Table of distance to the site's neighbours, substitution energy, density of states near the Fermi level and change in volume per atom for point defects in crystals that contain iridium

The following values of distance to the site's neighbours, substitution energy, density of states near the Fermi level and change in volume per atom were obtained from PBEsol calculations in VASP 6.6.1 for 14 point defects in crystals that contain iridium.

```
crystal      crystal structure                                                              defect  mean distance to neighbours (Å)  substitution energy (eV)  DOS within 0.4 eV of the Fermi level (states/eV per atom)  change in volume (%)
PdIrGe                  P4/nmm                                          Ni-doped, cell of 24 atoms                             2.68                    −0.871                                                      0.661                −1.706
Al2CuIr                 P6_3mc                                          Co-doped, cell of 32 atoms                             2.55                     0.874                                                      0.427                −1.236
Zr2Ir                   I4/mcm                                          Si-doped, cell of 24 atoms                             2.77                    −0.103                                                      1.161                −1.065
YIr2               cubic Laves                                          Ni-doped, cell of 24 atoms                             2.59                     0.234                                                      0.708                −1.002
Li2GaIr                  F-43m                                          Si-doped, cell of 32 atoms                             2.50                    −0.676                                                      0.300                −0.817
Al3CoCuIr                 P4mm                                          Si-doped, cell of 24 atoms                             2.51                     0.773                                                      0.316                −0.601
Ir3W                  P6_3/mmc                                          Re-doped, cell of 24 atoms                             2.72                     0.946                                                      0.610                −0.219
Al3Ir               Cu3Au type                                          Mn-doped, cell of 32 atoms                             2.71                     1.706                                                      0.347                −0.132
Ti6AuIr                   Pm-3                                          Li-doped, cell of 32 atoms                             2.83                     3.147                                                      1.244                 0.132
Ni2Ir3RuSi3               P3m1                                          Al-doped, cell of 36 atoms                             2.63                     0.632                                                      0.699                 0.553
ScIr2              cubic Laves                                           Y-doped, cell of 24 atoms                             3.11                    −0.178                                                      0.789                 0.923
BaIr2B2                 I4/mmm                                           O-doped, cell of 25 atoms                             2.38                    −2.796                                                      0.322                 2.087
IrRuO4                    Cmmm  P-doped, −1.5% biaxial strain in the (100) plane, cell of 24 atoms                             2.13                     3.098                                                      0.509                 3.953
SrCaIr3O8                  R3m                                          Cl-doped, cell of 26 atoms                             2.35                     1.990                                                      0.456                 5.454
```

- On the whole, a larger distance to the site's neighbours goes together with a higher density of states near the Fermi level in this table.
- An exception is found in Si-doped Al3CoCuIr and P-doped IrRuO4: although the distance to the site's neighbours of Si-doped Al3CoCuIr is larger (2.51 Å against 2.13 Å), its density of states near the Fermi level is lower than that of P-doped IrRuO4 (0.316 states/eV per atom against 0.509 states/eV per atom).
- A further exception is Re-doped Ir3W. Its distance to the site's neighbours of 2.72 Å is larger than the 2.59 Å of Ni-doped YIr2, yet its density of states near the Fermi level, 0.610 states/eV per atom, is lower than that of Ni-doped YIr2 (0.708 states/eV per atom).
- The largest distance to the site's neighbours in the table belongs to Y-doped ScIr2, at 3.11 Å, and the smallest to P-doped IrRuO4, at 2.13 Å.

Only neutral defects are treated here, and the energies assume that atoms are exchanged with the pure elements.